Listed below are 15 point defects in crystals that contain barium with their defect formation energy and maximum shift of a host atom, as computed with SevenNet-l3i5 in SevenNet 0.13.0.

```
crystal     crystal structure                                                                  defect  defect formation energy (eV)  max. shift of a host atom (Å)
BaInAuAs2                P3m1                       Au-on-As antisite (3-fold site), cell of 30 atoms                          0.56                          0.097
BaSrZn2Ge2              P-6m2                                       Ge interstitial, cell of 25 atoms                          1.01                          1.525
Ba2CuHgS4              P4/mmm                                            Hg vacancy, cell of 31 atoms                          1.02                          0.669
BaEuSi4                 P-3m1                                            Ba vacancy, cell of 23 atoms                          1.55                          0.030
Ba6NaLiN2               P-6m2                                             N vacancy, cell of 29 atoms                          1.57                          0.369
BaMg2Bi2                P-3m1  Bi vacancy, +1.5% biaxial strain in the (0001) plane, cell of 29 atoms                          1.74                          0.267
BaIBr                       –                                      I vacancy, sheet, cell of 35 atoms                          1.76                          0.382
BaSnP2O8                 C2/m                                        O interstitial, cell of 37 atoms                          1.90                          1.043
BaB6                     R-3m      B vacancy, +3% biaxial strain in the (111) plane, cell of 27 atoms                          2.14                          0.237
BaSrMgTeO6              F-43m                                       Mg interstitial, cell of 41 atoms                          2.60                          0.983
Ba2LuCu3O6             P4/mmm                               O vacancy (5-fold site), cell of 47 atoms                          3.94                          0.162
Ba2ZrSnO6              P4/mmm                              O vacancy (next to 2 Sn), cell of 29 atoms                          4.30                          0.425
Ba2ZrHfO6              P4/mmm                              O vacancy (next to 2 Zr), cell of 29 atoms                          6.43                          0.163
Ba2TaBiO6                 R-3                                            Ta vacancy, cell of 39 atoms                         11.29                          0.412
BaSrF4                 Pmn2_1                                            Sr vacancy, cell of 23 atoms                         12.37                          0.433
```

The maximum shift of a host atom ranges from 0.030 Å for the Ba vacancy in BaEuSi4 to 1.525 Å for the Ge interstitial in BaSrZn2Ge2. The maximum shift of a host atom does not vary in any consistent way with the defect formation energy among these crystals. Although their defect formation energy is almost equal, 1.01 eV for the Ge interstitial in BaSrZn2Ge2 and 1.02 eV for the Hg vacancy in Ba2CuHgS4, the two differ clearly in maximum shift of a host atom: 1.525 Å against 0.669 Å. The defects considered are neutral. Their energies are given with respect to exchange of atoms with the pure elements.